We calculated the minimum direct gap and volume per atom of 10 crystals that contain aluminium with PBEsol, using SIESTA. The results are shown in the table below. These results say nothing about whether each crystal can be made in practice. A few of them exist only on paper.

| crystal | structure | minimum direct gap (eV) | volume per atom (Å³) |
|---|---|---|---|
| AlIn2SbP2 | Imm2 | 0.326 | 26.9 |
| AlIn6As2P5 | R3m | 0.400 | 25.9 |
| AlGaIn2AsP3 | Cm | 0.893 | 23.6 |
| AlInHgTe4 | I-4 | 0.948 | 32.3 |
| AlGaAsP | R3m | 1.186 | 21.9 |
| AlGa2P3 | P3m1 | 1.889 | 20.6 |
| AlGa2N3 | Imm2 | 2.509 | 11.2 |
| Al7GaN8 | Pmm2 | 3.137 | 10.7 |
| NbAlO4 | Imm2 | 3.666 | 16.8 |
| AlN | NiAs type | 4.971 | 8.6 |

Of all the crystals in the table, AlInHgTe4 has the largest volume per atom, at 32.3 Å³, and AlN has the smallest volume per atom, at 8.6 Å³. Comparing any two crystals in the table, the one with the larger volume per atom will usually have the smaller minimum direct gap. This is a general pattern rather than a rule without exceptions. One exception is given by AlInHgTe4 and AlIn6As2P5, with values of volume per atom of 32.3 Å³ and 25.9 Å³ and values of minimum direct gap of 0.948 eV and 0.400 eV. Here the crystal with the larger volume per atom, AlInHgTe4, has the larger minimum direct gap. Taking the mean volume per atom over the 3 crystals that contain nitrogen gives 10.2 Å³. For the remaining crystals, the mean is 24.0 Å³.